The table below lists minimum direct gap and effective electron mass for 7 crystals that contain sodium, calculated with PW91 in GPAW. Before these calculations, the structures were relaxed with PBE, which is not the method used here.

```
crystal    structure  minimum direct gap (eV)  electron mass (mₑ)
Na2SbH2I          Pm                      1.0                 0.1
Na2PtC2        P-3m1                      0.4                 0.1
Na4SeS          Amm2                      1.4                 0.2
NaHf2BiO6       P4mm                      2.8                 1.0
CsNa2S3         Amm2                      1.7                 0.5
Na4BrCl3      I4/mmm                      4.7                 0.4
Na2HgO2       I4/mmm                      1.9                 0.6
```

The data show that a larger effective electron mass is usually found alongside a larger minimum direct gap. Na4BrCl3 and Na2HgO2 do not follow the tendency. The minimum direct gap is 4.7 eV for Na4BrCl3 and 1.9 eV for Na2HgO2, so larger for Na4BrCl3, while the effective electron mass of Na4BrCl3 (0.4 mₑ) is smaller than that of Na2HgO2 (0.6 mₑ).